This table covers 16 point defects in crystals that contain oxygen. Its columns hold the maximum atomic spin moment and maximum gap near the Fermi level, which we obtain from vdW-DF calculations in SIESTA. The structures come from an earlier relaxation with PBE.

\begin{tabular}{lrrrr}
\hline
crystal & crystal structure & defect & max. spin moment of an atom (μB) & max. gap near the Fermi level (eV) \\
\hline
La5YO9 & P3m1 & Ba-doped, cell of 45 atoms & 0.1 & 4.0 \\
ZrHfSi2O8 & I-4 & Ga-doped, cell of 24 atoms & 0.1 & 4.2 \\
CaLa2SnO6 & R-3 & Bi-doped, cell of 40 atoms & 0.2 & 2.0 \\
LaYTa2O8 & P2 & Zr-doped, cell of 24 atoms & 0.2 & 3.9 \\
Na2WO4 & spinel & Nb-doped, cell of 28 atoms & 0.2 & 4.7 \\
ZnSnO3 & C2/m & Al-doped, cell of 30 atoms & 0.4 & 1.0 \\
Si3GeO8 & C2/m & Ag-doped, cell of 36 atoms & 0.4 & 2.6 \\
MgZnO2 & P3m1 & Mg vacancy (site 3 of 3), cell of 35 atoms & 0.4 & 2.0 \\
SiO2 & P4\_2/mnm & F interstitial, +1.2\% biaxial strain in the (001) plane, cell of 25 atoms & 0.5 & 3.4 \\
AuAsO4 & C2/c & Au vacancy, cell of 35 atoms & 0.6 & 0.9 \\
In2O3 & R-3c & In vacancy, cell of 29 atoms & 0.6 & 0.8 \\
TiWBi2O8 & C2 & 6.25\% N & 0.8 & 1.1 \\
Ca4Al6O13 & I-43m & N-doped, cell of 46 atoms & 0.9 & 2.9 \\
CaZrNb2O8 & C2 & Nb vacancy (site 1 of 2), cell of 23 atoms & 1.0 & 2.0 \\
Li2MgMn3O8 & R-3m & Li vacancy, cell of 27 atoms & 2.7 & 0.8 \\
InFeO3 & R32 & Co-doped, cell of 40 atoms & 3.8 & 0.4 \\
\hline
\end{tabular}

The maximum gap near the Fermi level is largest for Nb-doped Na2WO4 and smallest for Co-doped InFeO3: 4.7 eV against 0.4 eV. Where the maximum gap near the Fermi level is larger, the maximum atomic spin moment tends to be smaller. Compare N-doped Ca4Al6O13 and Al-doped ZnSnO3. The maximum gap near the Fermi level of N-doped Ca4Al6O13 is larger, 2.9 eV against 1.0 eV, but its maximum atomic spin moment is larger: 0.9 μB against 0.4 μB. The trend fails for the F interstitial in SiO2 and Bi-doped CaLa2SnO6 too. Here the F interstitial in SiO2 carries the larger maximum gap near the Fermi level (3.4 eV against 2.0 eV), while the maximum atomic spin moment of the F interstitial in SiO2, 0.5 μB, is larger than the 0.2 μB of Bi-doped CaLa2SnO6. Splitting the table, we find a mean maximum gap near the Fermi level of 3.4 eV among the 3 crystals that contain silicon and 2.0 eV among the remaining ones.